# Crystals of space group P-42m and their calculated formation energy, volume per atom and density

Calculations with VASP 6.6.1 at the PBE level yielded the formation energy, volume per atom and density reported below for 13 crystals of space group P-42m.

```
crystal       formation energy (eV/atom)  volume per atom (Å³)  density (g/cm³)
In2CdSe4                         -0.5752                 30.32            5.148
NaLi2ZrCuSe4                     -1.0681                 26.88            3.483
MgCd5As4                         -0.0212                 26.49            5.555
Ga4Sb2AsP                        -0.2214                 25.98            5.020
Al2HgS4                          -0.8023                 23.23            3.909
Mg3Zn3As4                        -0.2078                 22.44            4.208
Zn4TeSe2O                        -0.6765                 21.66            5.396
Li3PSe2S2                        -0.8509                 21.59            2.632
Al5Au4Sn3                        -0.2799                 21.22            8.342
Si2Ge5C                           0.3036                 19.67            4.551
Si6SnC                            0.3072                 18.99            3.270
Zn4TeSeO2                        -0.7727                 18.48            5.616
ZrCoAs                           -0.4707                 17.34            7.186
```

Within this table, the formation energy and the volume per atom show no clear relation to each other. Averaged over the 5 crystals that contain selenium, the formation energy is -0.7887 eV/atom, compared with -0.1741 eV/atom for the others. The formation energy is highest for Si6SnC (0.3072 eV/atom) and lowest for NaLi2ZrCuSe4 (-1.0681 eV/atom). The volumes obtained with PBE usually exceed measured values slightly, and the densities are correspondingly slightly too low.